**Crystals of space group P-42_1m, formation energy, lattice parameter a and elastic constant C33**

The table holds the formation energy, lattice parameter a and elastic constant C33 of 6 crystals of space group P-42_1m. All values are my own calculations with r2SCAN, run in VASP.

| crystal | formation energy (eV/atom) | a (Å) | C33 (GPa) |
|---|---|---|---|
| MgBi2O6 | -1.315 | 4.901 | 252.9 |
| MgSb2O6 | -1.885 | 4.688 | 316.8 |
| HfSnO4 | -2.869 | 4.792 | 440.2 |
| HfGeO4 | -2.791 | 4.614 | 507.8 |
| GeSnO4 | -1.842 | 4.588 | 506.3 |
| SnSiO4 | -2.291 | 4.466 | 594.5 |

Of all entries, SnSiO4 comes out with the highest elastic constant C33 (594.5 GPa), while MgBi2O6 has the lowest (252.9 GPa). On the whole, the elastic constant C33 is lower where the lattice parameter a is larger. HfSnO4 does not fit this: its lattice parameter a is larger than that of MgSb2O6 (4.792 Å against 4.688 Å), yet its elastic constant C33 is higher (440.2 GPa against 316.8 GPa). I get a mean elastic constant C33 of 513.7 GPa for the 3 crystals that contain tin and 359.2 GPa for the remaining ones.